# Results for crystals that contain zirconium: mean nearest-neighbour distance, elastic constant C44 and Poisson's ratio

Calculations with EAM in LAMMPS 22 Jul 2025 gave the mean nearest-neighbour distance, elastic constant C44 and Poisson's ratio of the 6 crystals that contain zirconium listed here. The mean atomic mass was not a result of the calculations. It followed directly from the formula.

\begin{tabular}{lrrrrr}
\hline
crystal & structure & mean atomic mass (u) & mean nearest-neighbour distance (Å) & C44 (GPa) & Poisson's ratio \\
\hline
Zr2FeNi3 & R-3m & 69 & 2.57 & 61 & 0.3039 \\
ZrPd5 & F-43m & 104 & 2.75 & 57 & 0.3831 \\
ZrMo2 & cubic Laves & 94 & 2.83 & 89 & 0.3256 \\
Zr2TiAl & P4/mmm & 64 & 3.04 & 39 & 0.3821 \\
ZrTa & R-3m & 136 & 3.07 & 22 & 0.3953 \\
Mg7Zr & Fm-3m & 33 & 3.14 & 37 & 0.3102 \\
\hline
\end{tabular}

Mean nearest-neighbour distance and elastic constant C44 tended to move in opposite directions: where the mean nearest-neighbour distance was larger, the elastic constant C44 was mostly lower. One exception was ZrMo2: its mean nearest-neighbour distance was larger than that of Zr2FeNi3 (2.83 Å against 2.57 Å), yet its elastic constant C44 was higher (89 GPa against 61 GPa). ZrMo2 had the highest elastic constant C44 in the table (89 GPa), and ZrTa had the lowest elastic constant C44 (22 GPa).